The following values of minimum optical phonon frequency and volume per atom were computed for 10 crystals of two elements. All calculations were performed with PET-MAD-S 1.6 in UPET 0.3.1.

```
crystal,structure,min. optical phonon at Γ (cm⁻¹),volume per atom (Å³)
SiSn,Pmm2,50,27.2
SnS,Pnma,34,25.3
IrSe2,rutile,-74,20.5
Ga2S3,R-3c,70,18.1
Ti3Al,P6_3/mmc,139,16.7
V2In,I4/mmm,173,15.8
TiPd,Pmma,86,15.4
Ga3W,I4/mmm,115,14.9
TiSi,Cmmm,157,14.5
PdIr2,I4/mmm,122,14.4
```

The highest minimum optical phonon frequency in the table is found for V2In, at 173 cm⁻¹, and the lowest minimum optical phonon frequency for IrSe2, at -74 cm⁻¹. If the crystals are compared pairwise, the one with the larger volume per atom mostly has the lower minimum optical phonon frequency. If V2In is compared with PdIr2, the tendency is seen to be reversed. The volume per atom of V2In (15.8 Å³) is larger than that of PdIr2 (14.4 Å³), whereas its minimum optical phonon frequency (173 cm⁻¹) is higher than that of PdIr2 (122 cm⁻¹). A sign convention is used for the phonon frequencies in the table: an imaginary frequency is given as a negative number. A structure with such a frequency is not stable in the form shown.